# Density and lattice parameter a for a set of crystals with the spinel structure

We calculated the density and lattice parameter a for 9 crystals with the spinel structure using SevenNet-l3i5 in SevenNet, and the results are gathered in the table. No calculation is behind the mean atomic mass. It is fixed by the composition given in the formula.

```json
[
  {"crystal": "Sc2MnSe4", "mean atomic mass (u)": 65.82, "density (g/cm³)": 4.41, "a (Å)": 11.15},
  {"crystal": "MgAl2Se4", "mean atomic mass (u)": 56.31, "density (g/cm³)": 4.11, "a (Å)": 10.84},
  {"crystal": "ZnAl2Se4", "mean atomic mass (u)": 62.18, "density (g/cm³)": 4.73, "a (Å)": 10.69},
  {"crystal": "V2CuSe4", "mean atomic mass (u)": 68.76, "density (g/cm³)": 5.70, "a (Å)": 10.39},
  {"crystal": "Mg2PbO4", "mean atomic mass (u)": 45.69, "density (g/cm³)": 6.09, "a (Å)": 8.87},
  {"crystal": "Mg2SnO4", "mean atomic mass (u)": 33.05, "density (g/cm³)": 4.71, "a (Å)": 8.67},
  {"crystal": "Mg2GeO4", "mean atomic mass (u)": 26.46, "density (g/cm³)": 4.23, "a (Å)": 8.35},
  {"crystal": "Fe2SiO4", "mean atomic mass (u)": 29.11, "density (g/cm³)": 4.67, "a (Å)": 8.34},
  {"crystal": "Mg2SiO4", "mean atomic mass (u)": 20.10, "density (g/cm³)": 3.46, "a (Å)": 8.15}
]
```

Of all entries, Sc2MnSe4 has the largest lattice parameter a (11.15 Å) and Mg2SiO4 has the smallest lattice parameter a (8.15 Å). By and large, the mean atomic mass and the lattice parameter a rise together here: where the mean atomic mass is higher, the lattice parameter a is usually larger too.

The trend does not hold for V2CuSe4 compared with MgAl2Se4. Although V2CuSe4 has the higher mean atomic mass, 68.76 u against 56.31 u, its lattice parameter a of 10.39 Å is smaller than the 10.84 Å of MgAl2Se4. The series Mg2SiO4 8.15 Å, Mg2GeO4 8.35 Å, Mg2SnO4 8.67 Å, Mg2PbO4 8.87 Å replaces one element by the next one down its group each time. The lattice parameter a increases at each step. If you separate out the 4 crystals that contain selenium, their mean lattice parameter a comes to 10.77 Å. The remaining crystals have a mean of 8.48 Å.